Table of defect formation energy, maximum shift of a host atom and outward shift of the neighbours for antimony vacancies

This table summarises the defect formation energy, maximum shift of a host atom and outward shift of the neighbours of 10 antimony vacancies. Each value comes from a PET-MAD-S 1.6+D3(BJ) calculation run in UPET.

```
crystal      crystal structure                                                defect  defect formation energy (eV)  max. shift of a host atom (Å)  mean outward shift of neighbours (Å)
Sb4Te5S                     P1            Sb vacancy (site 1 of 4), cell of 29 atoms                         1.301                           0.35                                 0.194
Sb2TeSe2                  R-3m                          Sb vacancy, cell of 34 atoms                         1.039                           0.22                                 0.032
BiSb3Te3Se3                R3m            Sb vacancy (site 1 of 3), cell of 29 atoms                         1.738                           0.17                                 0.021
Sb2Te2Se                    Cm            Sb vacancy (site 6 of 6), cell of 29 atoms                         1.273                           0.24                                 0.011
BiSb3Te4Se2                 Pm            Sb vacancy (site 2 of 3), cell of 29 atoms                         1.605                           0.22                                -0.009
BiSbTe3                    R3m                          Sb vacancy, cell of 34 atoms                         1.327                           0.16                                -0.009
BiSb3Te6                    Cm            Sb vacancy (site 3 of 3), cell of 29 atoms                         1.600                           0.19                                -0.022
GaAlSb2                    R3m  Sb vacancy (next to 1 Al and 3 Ga), cell of 27 atoms                         3.661                           0.69                                -0.065
GaSb               zinc blende                          Sb vacancy, cell of 31 atoms                         3.184                           0.43                                -0.428
In2SbAs                  P-4m2                          Sb vacancy, cell of 31 atoms                         1.882                           0.69                                -0.461
```

Crystals with a higher defect formation energy generally have a smaller outward shift of the neighbours, although the trend is not without exceptions. The tendency does not hold for the Sb vacancy in BiSb3Te3Se3 and the Sb vacancy in BiSbTe3. The defect formation energy is 1.738 eV for the Sb vacancy in BiSb3Te3Se3 and 1.327 eV for the Sb vacancy in BiSbTe3, while the outward shift of the neighbours is 0.021 Å and -0.009 Å respectively, so the outward shift of the neighbours of the Sb vacancy in BiSb3Te3Se3 is larger. Another such case is the Sb vacancy in GaAlSb2. Its defect formation energy is higher than that of the Sb vacancy in In2SbAs (3.661 eV and 1.882 eV respectively), yet its outward shift of the neighbours is larger (-0.065 Å as opposed to -0.461 Å). Of the crystals listed, the Sb vacancy in Sb4Te5S has the largest outward shift of the neighbours (0.194 Å) and the Sb vacancy in In2SbAs the smallest (-0.461 Å). The mean outward shift of the neighbours is 0.031 Å among the 7 crystals that contain tellurium and -0.318 Å among the rest.